**Calculated effective hole mass and band gap of crystals that contain oxygen**

Using VASP at the TPSS level, the effective hole mass and band gap were worked out for 8 crystals that contain oxygen, as the table shows. The atomic positions and cells came from an earlier relaxation with r2SCAN. The column of mean atomic masses derived from the formulas, not from the calculations.

```
crystal    structure  hole mass (mₑ)  mean atomic mass (u)  band gap (eV)
FeBO3           R-3c            0.93                    23            0.9
KYTi2O6       P4/mmm            1.38                    32            1.7
TiAl2PbO6        R32            1.58                    41            0.8
Ta2NbVO10         Pm            2.50                    48            1.5
KScHf2O6        Amm2            1.75                    54            3.6
La2LuAlO6       C2/m            1.33                    58            3.9
BaCu2O2     I4_1/amd            0.92                    59            1.4
Hf2TaIrO8       Cmm2            1.75                    72            0.8
```

The effective hole mass ranged from 0.92 mₑ for BaCu2O2 to 2.50 mₑ for Ta2NbVO10. Knowing the mean atomic mass of a crystal here said little about its effective hole mass. Whether every one of these crystals could be made was not something the calculations could answer. Some were known only on paper.